## Results for point defects in crystals that contain silicon: density of states near the Fermi level and defect formation energy

We calculated the density of states near the Fermi level and defect formation energy of 12 point defects in crystals that contain silicon with PBE in Quantum ESPRESSO and give the results in the table.

```
crystal     crystal structure                                                                         defect  DOS within 0.4 eV of the Fermi level (states/eV per atom)  defect formation energy (eV)
Si2GeC                  P-4m2                                             C-on-Ge antisite, cell of 32 atoms                                                      0.160                         -0.52
WSi2                   I4/mmm                                               N interstitial, cell of 28 atoms                                                      0.162                          2.91
NbSi3C4                  P3m1                                              Nb interstitial, cell of 33 atoms                                                      0.215                          4.53
PdPt2IrSi4                 Pm            Pd vacancy, +2% biaxial strain in the (001) plane, cell of 31 atoms                                                      0.257                          2.19
MoSi2                    Fmmm  Si-on-Mo antisite, +0.75% biaxial strain in the (110) plane, cell of 27 atoms                                                      0.269                          3.58
ZrTiSi4                  Amm2                                            Zr-on-Ti antisite, cell of 30 atoms                                                      0.275                         -0.14
TaSi2                  P6_422                                               H interstitial, cell of 28 atoms                                                      0.297                          0.95
TaSiC2                   P3m1                                              Ta interstitial, cell of 37 atoms                                                      0.333                          4.90
Hf4SiCN2                 C2/m                                             Si-on-N antisite, cell of 24 atoms                                                      0.351                          3.39
TiCoSi2Ge2                R3m                                              Ti interstitial, cell of 25 atoms                                                      0.481                          0.33
PdPtSi           half-Heusler                                              Si interstitial, cell of 25 atoms                                                      0.503                          1.77
ZnCo3Si5                 P3m1                                            Co-on-Zn antisite, cell of 36 atoms                                                      0.508                         -0.08
```

The densities of states near the Fermi level do not follow the defect formation energies in any clear way in these data. The density of states near the Fermi level ranges from 0.160 states/eV per atom for the C-on-Ge antisite in Si2GeC up to 0.508 states/eV per atom for the Co-on-Zn antisite in ZnCo3Si5.

Defect energies are given for neutral defects, with atoms exchanged with the pure elements.